The table lists densities of states near the Fermi level for 6 crystals of space group I4/mmm, calculated with PBE in GPAW. Before these runs, all structures were relaxed using PBEsol. Mean atomic mass comes from the formula alone, not from the calculations.

```
crystal      mean atomic mass (u)  DOS within 0.2 eV of the Fermi level (states/eV per atom)
ScNi2Si2                    43.70                                                       0.68
HfTi2CN2                    52.37                                                       0.37
Mg3Sn2As2O2                 54.69                                                       0.05
ZrV2Co2                     62.19                                                       0.79
V2Se5                       70.96                                                       0.74
Ce2AsO2                     77.43                                                       1.84
```

Ce2AsO2 has the highest density of states near the Fermi level (1.84 states/eV per atom), Mg3Sn2As2O2 the lowest (0.05 states/eV per atom). As a rule, though not without exceptions, a crystal with a higher density of states near the Fermi level also has a higher mean atomic mass. ScNi2Si2 and Mg3Sn2As2O2 run against this: ScNi2Si2 has the higher density of states near the Fermi level (0.68 states/eV per atom against 0.05 states/eV per atom), yet its mean atomic mass is lower, 43.70 u against 54.69 u.